## Maximum zone-centre phonon frequency without LO shift and elastic constant C11 of crystals that contain tin

This page collects maximum zone-centre phonon frequency without LO shift and elastic constant C11 for 12 crystals that contain tin. All values come from SevenNet-l3i5 calculations in SevenNet 0.13.0.

| crystal | structure | max. phonon at Γ, no LO shift (cm⁻¹) | C11 (GPa) |
|---|---|---|---|
| InAg9SnSb | P4mm | 126 | 93.04 |
| CsKSn2Br6 | P4/mmm | 147 | 42.49 |
| Cu2PdSn | Heusler | 161 | 96.06 |
| Ni2PtSn | Heusler | 192 | 152.41 |
| Mg2SnPI3 | P4/mmm | 217 | 93.86 |
| Ni3Cu3Sn2 | R-3m | 226 | 213.23 |
| Ti6GaSn | P-6m2 | 245 | 135.66 |
| Ni5CuSn6 | P-3m1 | 257 | 133.40 |
| Ca6SiSnO2 | P4/mmm | 306 | 111.00 |
| Mg2GeSnS6 | R3 | 332 | 113.65 |
| CdSnN2 | P3m1 | 631 | 154.05 |
| Si5SnPbC5 | P3m1 | 793 | 259.36 |

In most cases, a higher maximum zone-centre phonon frequency without LO shift goes together with a higher elastic constant C11. Compare Ca6SiSnO2 with Ni2PtSn: Ca6SiSnO2 has the higher maximum zone-centre phonon frequency without LO shift, 306 cm⁻¹ against 192 cm⁻¹, while its elastic constant C11 of 111.00 GPa is lower than the 152.41 GPa of Ni2PtSn. For maximum zone-centre phonon frequency without LO shift, the values run between 126 cm⁻¹ for InAg9SnSb and 793 cm⁻¹ for Si5SnPbC5. These results say nothing about whether every crystal here can actually be made. Some exist only on paper.